Lattice parameter b, density and volume per atom of crystals of space group Pmm2 that contain iodine

This page collects calculated lattice parameter b, density and volume per atom for 10 crystals of space group Pmm2 that contain iodine. The calculations used PBEsol in Quantum ESPRESSO.

| crystal | b (Å) | density (g/cm³) | volume per atom (Å³) |
|---|---|---|---|
| KNaAgI3 | 4.462 | 4.0 | 37.99 |
| BaCaIN | 4.224 | 4.0 | 32.64 |
| CuAsPI | 4.269 | 6.1 | 20.21 |
| SrPbAsI | 5.101 | 4.6 | 44.66 |
| CuAuIBr | 4.255 | 7.2 | 27.02 |
| MgNiPI | 4.215 | 4.2 | 23.68 |
| Ca2Mg2As2IBr | 4.715 | 3.0 | 33.84 |
| AgAsPI | 4.368 | 6.2 | 22.79 |
| BaCaAsI | 5.012 | 3.4 | 46.23 |
| KCuAgI3 | 4.330 | 5.1 | 32.24 |

The density and the volume per atom tend to move in opposite directions. The tendency does not hold for SrPbAsI compared with BaCaIN. SrPbAsI has the higher density, 4.6 g/cm³ against 4.0 g/cm³. Its volume per atom of 44.66 Å³ is still larger than the 32.64 Å³ of BaCaIN. The atoms of SrPbAsI take up more room than those of BaCaIN. Even so, SrPbAsI is denser. Its atoms weigh 124 u on average, while those of BaCaIN weigh 80 u. The heavier atoms fully account for the higher density.

Whether each of these crystals can be made is an open question here. These calculations do not answer it. Some have never been made.